### Ionisation energy, minimum direct gap and electron affinity of films that contain tin, calculated values

Using VASP 6.6.1 with HSE06+D3(BJ), the ionisation energy, minimum direct gap and electron affinity were calculated for 7 films that contain tin, and the results are collected below. Prior to these calculations, all structures were relaxed using PBEsol.

| crystal | crystal structure | film | ionisation energy (eV) | minimum direct gap (eV) | electron affinity (eV) |
|---|---|---|---|---|---|
| Cs2SnI6(111) | Fm-3m | 20.0 Å | 6.27 | 0.93 | 5.333 |
| Sn3Se2O4(001) | – | 8 Å, Se at the surface | 6.48 | 1.38 | 5.101 |
| Sn3S2O4(001) | – | 8 Å, S at the surface | 7.24 | 1.73 | 5.507 |
| GeSnN2(010) | Ima2 | 3.8 Å | 5.43 | 2.00 | 3.659 |
| MgSnO2(010) | P2_1/m | 3.5 Å | 5.35 | 2.77 | 2.582 |
| SnO2(0001) | P3_121 | 8.3 Å | 8.59 | 3.47 | 5.184 |
| SnC(110) | zinc blende | 3.6 Å, H-capped | 5.53 | 4.20 | 1.565 |

As a rule, though not without exception, the crystals with a higher ionisation energy also show a larger electron affinity. The tendency does not hold for Sn3Se2O4(001) and Cs2SnI6(111). Although Sn3Se2O4(001) has a higher ionisation energy (6.48 eV, against 6.27 eV for Cs2SnI6(111)), its electron affinity of 5.101 eV is smaller than the 5.333 eV of Cs2SnI6(111). A close agreement in ionisation energy between GeSnN2(010) (5.43 eV) and SnC(110) (5.53 eV) is not reflected in their electron affinity, which is 3.659 eV for GeSnN2(010) and 1.565 eV for SnC(110). The largest electron affinity in the table belongs to Sn3S2O4(001) (5.507 eV). The smallest belongs to SnC(110) (1.565 eV).